The distance to the site's neighbours and change in volume per atom of 7 arsenic-doped crystals that contain phosphorus are listed in the table below. All values were calculated with MACE-MPA-0 in MACE 0.3.16.

| crystal | crystal structure | defect | mean distance to neighbours (Å) | change in volume (%) |
|---|---|---|---|---|
| NiSi3P4 | Fmm2 | As-doped, +0.75% biaxial strain in the (110) plane, cell of 32 atoms | 2.405 | 0.775 |
| LaFe4P12 | Im-3 | As-doped, cell of 34 atoms | 2.363 | 0.838 |
| ZrFe4P2 | P4_2/mnm | As-doped, cell of 28 atoms | 2.356 | 1.340 |
| AlGa2B2P5 | R3m | As-doped, cell of 30 atoms | 2.408 | 0.855 |
| AlP | wurtzite | As-doped, cell of 36 atoms | 2.446 | 0.639 |
| GaInSbP | Pmm2 | As-doped, cell of 32 atoms | 2.605 | -1.361 |
| Li3PO4 | Pmn2_1 | As-doped, cell of 32 atoms | 1.723 | 2.046 |

Across the table, a larger change in volume per atom mostly coincides with a smaller distance to the site's neighbours. The tendency does not hold for As-doped AlGa2B2P5 and As-doped NiSi3P4. With a change in volume per atom of 0.855 %, As-doped AlGa2B2P5 exceeds As-doped NiSi3P4 (0.775 %), but its distance to the site's neighbours, 2.408 Å, is larger than that of As-doped NiSi3P4, 2.405 Å. The largest change in volume per atom in the table is found for As-doped Li3PO4 (2.046 %), and the smallest change in volume per atom for As-doped GaInSbP (-1.361 %).